We ran PBEsol calculations in the unnamed plane-wave code for 8 crystals of space group Pmmn that contain tin. The table shows the resulting lattice parameter b, lattice parameter a and density.

| crystal | b (Å) | a (Å) | density (g/cm³) |
|---|---|---|---|
| Ag3Sn | 5.9191 | 4.7693 | 10.1 |
| Ni3Sn | 5.2565 | 4.2065 | 9.9 |
| Sn2TeS | 6.0792 | 4.2423 | 6.0 |
| CdSnSbCl | 4.2822 | 3.9897 | 6.2 |
| CdSnSbBr | 4.2503 | 4.0823 | 6.6 |
| Cu3Sn | 5.4372 | 4.2557 | 9.3 |
| CdSnSbI | 4.2824 | 4.1549 | 6.7 |
| Ti3Sn | 5.6574 | 4.7122 | 6.3 |

Across the table, the lattice parameter b ranges from 4.2503 Å for CdSnSbBr to 6.0792 Å for Sn2TeS. Where the lattice parameter a is larger, the lattice parameter b is usually larger too. The trend fails for Ti3Sn and Sn2TeS. Ti3Sn has the larger lattice parameter a of the two, 4.7122 Å against 4.2423 Å. Still, its lattice parameter b is smaller, at 5.6574 Å against 6.0792 Å. Going down the group, the lattice parameter b goes up and down: CdSnSbCl 4.2822 Å, CdSnSbBr 4.2503 Å, CdSnSbI 4.2824 Å. For the 3 crystals that contain cadmium, the lattice parameter b averages 4.2716 Å. The remaining crystals average 5.6699 Å.